## Densities of states near the Fermi level of crystals of three elements

The workflow computed densities of states near the Fermi level for 10 crystals of three elements. It used WC as the method and FLEUR as the program. The results are collected in the following table. The calculations start from structures that had already been relaxed with PBE. The mean atomic mass is fixed by the composition. The calculations play no part in it.

\begin{tabular}{lrrr}
\hline
crystal & structure & DOS within 0.2 eV of the Fermi level (states/eV per atom) & mean atomic mass (u) \\
\hline
V3C2F & P-4m2 & 0.89 & 33 \\
CaMoO3 & cubic perovskite & 0.37 & 37 \\
AlNi2Cu2 & I4/mmm & 0.47 & 54 \\
TaWO4 & Cmmm & 0.44 & 71 \\
CaZnCd & Ima2 & 0.57 & 73 \\
Hf2MoN3 & P-3m1 & 0.46 & 82 \\
SiGe2Sn3 & P3m1 & 0.15 & 88 \\
GaMo6Sb & Pm-3 & 0.51 & 96 \\
Na4Tl3Cu & P-4m2 & 0.39 & 96 \\
LaNi2Sn2 & I4/mmm & 0.80 & 99 \\
\hline
\end{tabular}

Of all crystals in the table, V3C2F has the highest density of states near the Fermi level, with 0.89 states/eV per atom. SiGe2Sn3 has the lowest, with 0.15 states/eV per atom. The mean atomic mass does not follow the density of states near the Fermi level in any clear way here.